For 8 crystals of space group R-3, density, band gap and mean nearest-neighbour distance as calculated with r2SCAN using VASP 6.6.1.

| crystal | density (g/cm³) | band gap (eV) | mean nearest-neighbour distance (Å) |
|---|---|---|---|
| La3Pt2 | 9.60 | 0.00 | 3.0025 |
| La2O3 | 5.76 | 4.06 | 2.3811 |
| NaSbO3 | 4.96 | 3.56 | 2.0504 |
| CsSbF6 | 4.31 | 6.22 | 2.0474 |
| NaBiF6 | 4.72 | 3.71 | 2.0436 |
| ZnSnO3 | 6.73 | 2.16 | 2.0347 |
| Ag2WSnO6 | 8.46 | 2.31 | 2.0341 |
| W3SeO12 | 7.20 | 2.27 | 1.8469 |

Of all entries, La3Pt2 has the highest density and CsSbF6 the lowest density, with 9.60 g/cm³ and 4.31 g/cm³. Crystals with a larger band gap mostly have a lower density. Against the trend, Ag2WSnO6 has a larger band gap than ZnSnO3, 2.31 eV against 2.16 eV, while its density of 8.46 g/cm³ is higher than the 6.73 g/cm³ of ZnSnO3.